The table below gives the mean nearest-neighbour distance and surface energy of 16 films that contain nitrogen. All values were obtained from SevenNet-l3i5 calculations carried out in SevenNet 0.13.0.

\begin{tabular}{lrrrr}
\hline
crystal & crystal structure & film & mean nearest-neighbour distance (Å) & surface energy (J/m²) \\
\hline
MgSiN2(100) & Pna2\_1 & 10.6 Å & 1.79 & 1.901 \\
YAl2N3(10-10) & P-3m1 & 8.1 Å & 1.94 & 2.250 \\
Al2InAsN2(11-20) & P3m1 & 3.5 Å & 1.95 & 0.444 \\
Ti2N(110) & I4\_1/amd & 5.9 Å & 1.98 & 1.965 \\
Sc2AlN3(001) & I4/mmm & 13.1 Å & 2.05 & 0.790 \\
HfTi2N3(10-10) & P-3m1 & 10.6 Å & 2.06 & 2.279 \\
TaNbN2(100) & Imm2 & 7.2 Å & 2.07 & 2.746 \\
WMoN2(100) & Imm2 & 5.7 Å & 2.07 & 1.673 \\
TaN(11-20) & WC type & 5.9 Å & 2.11 & 2.712 \\
W2MoN3(11-20) & P-6m2 & 8.5 Å & 2.11 & 1.692 \\
ScN(001) & rock salt & 4.5 Å & 2.14 & 1.015 \\
YScInN3(11-20) & P3m1 & 6.7 Å & 2.16 & 1.690 \\
Hf3N2(11-20) & R-3m & 11.2 Å & 2.18 & 1.609 \\
NbN(11-20) & WC type & 13.2 Å & 2.19 & 2.772 \\
Ti4Al2CN(10-10) & P-3m1 & 5.2 Å & 2.20 & 1.906 \\
YIn2N3(001) & Immm & 14.9 Å & 2.31 & 1.601 \\
\hline
\end{tabular}

No clear relationship between the surface energy and the mean nearest-neighbour distance is apparent in this table. A similar surface energy does not imply a similar mean nearest-neighbour distance: MgSiN2(100) and Ti4Al2CN(10-10), at 1.901 J/m² and 1.906 J/m², have mean nearest-neighbour distances of 1.79 Å and 2.20 Å respectively. Of the crystals considered, YIn2N3(001) has the largest mean nearest-neighbour distance, at 2.31 Å, whereas MgSiN2(100), at 1.79 Å, has the smallest.